## Density and mean nearest-neighbour distance of crystals of space group F-43m

This table holds calculated density and mean nearest-neighbour distance for 19 crystals of space group F-43m. The method was r2SCAN, run in VASP.

<table>
<tr><th>crystal</th><th>density (g/cm³)</th><th>mean nearest-neighbour distance (Å)</th></tr>
<tr><td>BaSeO4</td><td>4.21</td><td>1.90</td></tr>
<tr><td>KMgNbWO6</td><td>5.86</td><td>2.13</td></tr>
<tr><td>KCaZrTaO6</td><td>5.55</td><td>2.17</td></tr>
<tr><td>BaSrZrNbO6</td><td>5.98</td><td>2.21</td></tr>
<tr><td>BaNaZrBiO6</td><td>6.39</td><td>2.25</td></tr>
<tr><td>TiAlCo4</td><td>7.41</td><td>2.43</td></tr>
<tr><td>Y4MgZnS8</td><td>3.45</td><td>2.52</td></tr>
<tr><td>ZrHfCo4</td><td>10.61</td><td>2.54</td></tr>
<tr><td>Ta4AlTe4Se4</td><td>7.92</td><td>2.56</td></tr>
<tr><td>RbKTiCl6</td><td>2.64</td><td>2.60</td></tr>
<tr><td>NiCuPdSn</td><td>10.07</td><td>2.65</td></tr>
<tr><td>AlAgRhRu</td><td>9.73</td><td>2.66</td></tr>
<tr><td>CsInMoS4</td><td>2.04</td><td>2.66</td></tr>
<tr><td>InNi2Au</td><td>12.11</td><td>2.67</td></tr>
<tr><td>RbKInCuCl6</td><td>3.36</td><td>2.71</td></tr>
<tr><td>CsRbZrCl6</td><td>3.13</td><td>2.74</td></tr>
<tr><td>CaY4CdSe8</td><td>4.54</td><td>2.77</td></tr>
<tr><td>InAuPdSb</td><td>10.97</td><td>2.98</td></tr>
<tr><td>Sc2AuSn</td><td>7.98</td><td>3.01</td></tr>
</table>

The highest density belongs to InNi2Au, with 12.11 g/cm³. The lowest density belongs to CsInMoS4, with 2.04 g/cm³. Sorting by mean nearest-neighbour distance does not sort by density. In this set they seem unrelated.